The table gives density of states near the Fermi level and Fermi velocity for 11 crystals of two elements, calculated with WC in FLEUR. Before these calculations, each structure was relaxed using PBE.

| crystal | DOS within 0.2 eV of the Fermi level (states/eV per atom) | mean Fermi velocity (×10⁵ m/s) |
|---|---|---|
| TiPt (R-3m) | 1.34 | 3.319 |
| CoRh (WC type) | 1.19 | 3.409 |
| TiSi2 (fluorite) | 1.13 | 3.531 |
| VC (P6_3/mmc) | 0.69 | 3.680 |
| NbAl (P4/mmm) | 0.57 | 5.065 |
| ZrGa3 (I4/mmm) | 0.29 | 7.179 |
| LiCu3 (I4/mmm) | 0.31 | 8.771 |
| Ir2P (antifluorite) | 0.31 | 9.623 |
| InSn (P4/mmm) | 0.50 | 10.853 |
| Al2Au (antifluorite) | 0.31 | 10.939 |
| CuAu2 (P-3m1) | 0.30 | 11.142 |

As a rule, though with exceptions, a crystal with a higher Fermi velocity here has a lower density of states near the Fermi level. InSn and ZrGa3 are an exception. The Fermi velocity of InSn, 10.853 ×10⁵ m/s, exceeds that of ZrGa3, 7.179 ×10⁵ m/s, yet the density of states near the Fermi level of InSn is higher: 0.50 states/eV per atom against 0.29 states/eV per atom. The lowest Fermi velocity is that of TiPt, 3.319 ×10⁵ m/s. The highest is that of CuAu2, 11.142 ×10⁵ m/s.